Calculations with LDA in CP2K 2026.2 give the longitudinal speed of sound and transverse speed of sound of 12 crystals of space group P6_3/mmc. The table collects the results. Unlike the other columns, the mean atomic mass requires no calculation. The formula determines it.

```
crystal  longitudinal speed of sound (km/s)  transverse speed of sound (km/s)  mean atomic mass (u)
C                                     18.28                              12.4                    12
Ag                                     4.09                               1.9                   108
Ge                                     5.12                               3.1                    73
AlInS3                                 5.85                               3.0                    48
Si                                     8.76                               5.2                    28
ScN                                    8.57                               4.4                    29
InTlS2                                 3.71                               2.0                    96
CsHgSb                                 2.64                               1.5                   152
TlBiS2                                 3.29                               1.8                   119
Sn                                     3.73                               2.2                   119
KHgSb                                  2.80                               1.6                   120
Ni2Sn                                  4.95                               2.1                    79
```

The longitudinal speed of sound and the transverse speed of sound tend to rise together. Where the longitudinal speed of sound is higher, the transverse speed of sound is mostly higher too. Not every pair follows this. Ag has a longitudinal speed of sound of 4.09 km/s, and InTlS2 one of 3.71 km/s. The transverse speed of sound of Ag is lower, however, at 1.9 km/s compared with 2.0 km/s. Of all entries, C has the highest transverse speed of sound (12.4 km/s). At the other end stands CsHgSb, with 1.5 km/s.